Effective electron masses of crystals of three elements, calculated

The table gives effective electron masses of 18 crystals of three elements. These are calculated values, obtained with LAK in VASP. The calculations do not give the mean atomic mass. The formula fixes it.

<table>
<tr><th>crystal</th><th>structure</th><th>mean atomic mass (u)</th><th>electron mass (mₑ)</th></tr>
<tr><td>HfZnP2</td><td>R3m</td><td>76.45</td><td>0.869</td></tr>
<tr><td>K2PbBr6</td><td>P4/mnc</td><td>84.98</td><td>0.398</td></tr>
<tr><td>GeSnO3</td><td>Amm2</td><td>47.87</td><td>0.348</td></tr>
<tr><td>Al4As3P</td><td>P-43m</td><td>45.46</td><td>0.328</td></tr>
<tr><td>Al2InAs3</td><td>P3m1</td><td>65.59</td><td>0.105</td></tr>
<tr><td>La2MgO4</td><td>I4/mmm</td><td>52.30</td><td>0.569</td></tr>
<tr><td>K2PdCl4</td><td>P4/mmm</td><td>46.63</td><td>1.001</td></tr>
<tr><td>BeSeO4</td><td>I-4</td><td>25.33</td><td>0.665</td></tr>
<tr><td>ZrHfO4</td><td>P2_1/c</td><td>55.62</td><td>0.857</td></tr>
<tr><td>CsSnBr3</td><td>Pnma</td><td>98.27</td><td>0.670</td></tr>
<tr><td>NaAgO</td><td>I4/mmm</td><td>48.95</td><td>0.580</td></tr>
<tr><td>B3AsO6</td><td>C2</td><td>20.33</td><td>1.147</td></tr>
<tr><td>SrPbO3</td><td>I4/mcm</td><td>68.56</td><td>0.230</td></tr>
<tr><td>SnSiO4</td><td>I-4</td><td>35.13</td><td>0.537</td></tr>
<tr><td>CsPbF3</td><td>R3c</td><td>79.42</td><td>0.901</td></tr>
<tr><td>ZnPb2O3</td><td>C2/m</td><td>87.96</td><td>0.712</td></tr>
<tr><td>V2MoO8</td><td>Cmm2</td><td>29.62</td><td>1.097</td></tr>
<tr><td>KCdCl3</td><td>cubic perovskite</td><td>51.57</td><td>0.292</td></tr>
</table>

B3AsO6 has the largest effective electron mass in the table, at 1.147 mₑ. Al2InAs3 has the smallest, at 0.105 mₑ. The mean atomic mass does not follow the effective electron mass in any clear way in this set. A similar effective electron mass does not mean a similar mean atomic mass. BeSeO4 and CsSnBr3 show 0.665 mₑ and 0.670 mₑ, but 25.33 u and 98.27 u.